### Mean nearest-neighbour distance, formation energy and band gap for a set of crystals of space group P6_3mc

For 6 crystals of space group P6_3mc we calculated the mean nearest-neighbour distance, formation energy and band gap with LAK, using VASP, and collected the results in the table below. Keep in mind that the mean atomic mass is fixed by the formula alone and is not a calculated result.

```
crystal  mean nearest-neighbour distance (Å)  mean atomic mass (u)  formation energy (eV/atom)  band gap (eV)
CuTeCN                                 1.586                  54.3                       0.236           1.54
CuCSN                                  1.480                  30.4                      -0.011           2.32
TiSiC2                                 1.938                  25.0                      -0.173           1.62
LiBeSb                                 2.566                  45.9                      -0.216           1.25
CsSnP                                  2.970                  94.2                      -0.398           0.87
KSnP                                   2.852                  62.9                      -0.440           1.32
```

As a rule, the formation energy is lower where the mean nearest-neighbour distance is larger. This is a tendency, not a strict law. CuTeCN and CuCSN go against this tendency. CuTeCN has the larger mean nearest-neighbour distance of the two (1.586 Å against 1.480 Å), yet its formation energy (0.236 eV/atom) is higher than that of CuCSN (-0.011 eV/atom). Of the crystals listed, CsSnP has the largest mean nearest-neighbour distance (2.970 Å) and CuCSN the smallest (1.480 Å).